Crystals that contain arsenic: Debye temperature and band gap

Calculations with PBE in the unnamed code gave the Debye temperature and band gap listed here for 10 crystals that contain arsenic.

| crystal | structure | elastic Debye temperature (K) | band gap (eV) |
|---|---|---|---|
| Ga3SbAs2 | I-4m2 | 290.9 | 0.0 |
| In3Sb2As | P3m1 | 196.6 | 0.0 |
| GaAs | zinc blende | 325.3 | 0.2 |
| Pd2BiAs | P-6m2 | 143.8 | 0.0 |
| Ta4AsP3 | C2 | 419.5 | 0.0 |
| CaBe2AsP | C2/m | 521.2 | 0.6 |
| AlGa2As2N | Pm | 381.6 | 0.0 |
| Tl3AsSeS2 | Cm | 85.3 | 1.1 |
| GaAlAs2 | P-4m2 | 350.8 | 0.9 |
| GaAuAsCl | I2_12_12_1 | 170.6 | 0.3 |

Within this table, the Debye temperature does not follow the band gap in any clear way. CaBe2AsP has the highest Debye temperature, 521.2 K, while Tl3AsSeS2 has the lowest, 85.3 K.

Calculated with PBE, band gaps are usually smaller than the measured ones. Some of these crystals exist only on paper. Calculations like these do not show whether they can be made.